For 11 films that contain cobalt, the net spin moment per atom, density of states near the Fermi level and work function were computed at the PW91 level in SIESTA and are listed here. Before these calculations, all structures had already been relaxed with PBE.

```
crystal         crystal structure    film  net moment per atom (μB)  DOS within 0.2 eV of the Fermi level (states/eV per atom)  work function (eV)
Al4Co(10-11)                 R-3m   9.8 Å                      0.10                                                       0.60               3.894
CoPd(001)                   Fd-3m   7.5 Å                      1.12                                                       1.27               4.573
La2CoRuO6(010)             P2_1/c   8.6 Å                      0.50                                                       0.57               4.027
FeCoPd2(110)                 Pmmm   8.8 Å                      1.42                                                       0.96               4.695
CoRu(001)                    P2/m   6.4 Å                      0.74                                                       1.58               4.782
MnCoNi2(110)                 Pmmm   8.3 Å                      1.65                                                       1.05               4.422
FeCoNi(11-20)                P3m1   6.3 Å                      1.76                                                       1.20               3.986
Co4Pd(010)                   Immm   7.1 Å                      1.51                                                       1.22               4.360
Co3Ag(100)                 I4/mmm   7.4 Å                      1.33                                                       1.17               4.195
BaCoCuAs2(100)              I-4m2   8.3 Å                      0.17                                                       0.70               3.473
Fe2Co3(001)                I4/mmm  14.2 Å                      2.14                                                       0.65               3.742
```

The largest net spin moment per atom in the table was found for Fe2Co3(001), at 2.14 μB. The smallest net spin moment per atom was that of Al4Co(10-11), at 0.10 μB. In this table, the net spin moment per atom and the density of states near the Fermi level showed no clear relation to each other. We split the table into the 3 crystals that contain iron and the rest. Their mean net spin moments per atom were 1.77 μB and 0.89 μB.